Formation energy and density of states near the Fermi level of crystals of space group P-6m2

The following values of the formation energy and density of states near the Fermi level refer to 10 crystals of space group P-6m2 and were obtained from PBEsol calculations performed with Quantum ESPRESSO. Unlike the other columns, the mean atomic mass is obtained from the formula alone and not from the calculations.

| crystal | formation energy (eV/atom) | DOS within 0.2 eV of the Fermi level (states/eV per atom) | mean atomic mass (u) |
|---|---|---|---|
| WMo3N4 | -0.6011 | 0.4 | 65.96 |
| CrWN2 | -0.5177 | 0.8 | 65.96 |
| Ga2CO | -0.3952 | 0.1 | 41.86 |
| NbWC2 | -0.1610 | 0.4 | 75.19 |
| LiY6In | -0.0556 | 1.4 | 81.90 |
| InAg2Au | 0.0073 | 0.2 | 131.88 |
| SiSn3 | 0.1083 | 0.2 | 96.05 |
| Ag2AuSb | 0.1222 | 0.3 | 133.62 |
| Zn2PH | 0.1406 | 0.1 | 40.69 |
| Ru2CO | 0.1791 | 0.9 | 57.54 |

No consistent relation between the density of states near the Fermi level and the mean atomic mass can be seen in these data.